For 17 crystals of space group P6_3/mmc we ran LDA calculations in SIESTA 5.4.2. The table shows the resulting formation energy and mean nearest-neighbour distance.

```
crystal	formation energy (eV/atom)	mean nearest-neighbour distance (Å)
NbS	-0.8128	2.3784
Cu3Ir	0.1680	2.5334
VTe2	-0.2701	2.6735
NaTaO2	-2.6861	2.1632
KTaO2	-2.6084	2.2324
ZnS	-0.5584	2.2426
NiPdGe	-0.2236	2.4669
LiSiPb	0.0612	2.8694
Na3Bi	-0.4342	3.1072
NaAuS	-0.5863	2.6476
AgSiB	0.4110	2.2526
GeO2	-1.4945	1.7232
Li2S	-1.3000	2.2861
Ti2In	-0.1665	2.7217
ScN	-2.4132	2.1181
NiIrGe	-0.1139	2.4644
LiTaO2	-2.8494	2.0853
```

If you compare pairs of crystals, the one with the higher formation energy mostly also has the larger mean nearest-neighbour distance. The tendency does not hold for AgSiB and Na3Bi. The formation energy of AgSiB is 0.4110 eV/atom and that of Na3Bi is -0.4342 eV/atom, but the mean nearest-neighbour distance of AgSiB (2.2526 Å) is smaller than that of Na3Bi (3.1072 Å).

The mean formation energy is -2.7146 eV/atom for the 3 crystals that contain tantalum and -0.5524 eV/atom for all others. The series LiTaO2 -2.8494 eV/atom, NaTaO2 -2.6861 eV/atom, KTaO2 -2.6084 eV/atom shows a steady rise in formation energy as one element moves down its group. The formation energy ranges from -2.8494 eV/atom for LiTaO2 up to 0.4110 eV/atom for AgSiB.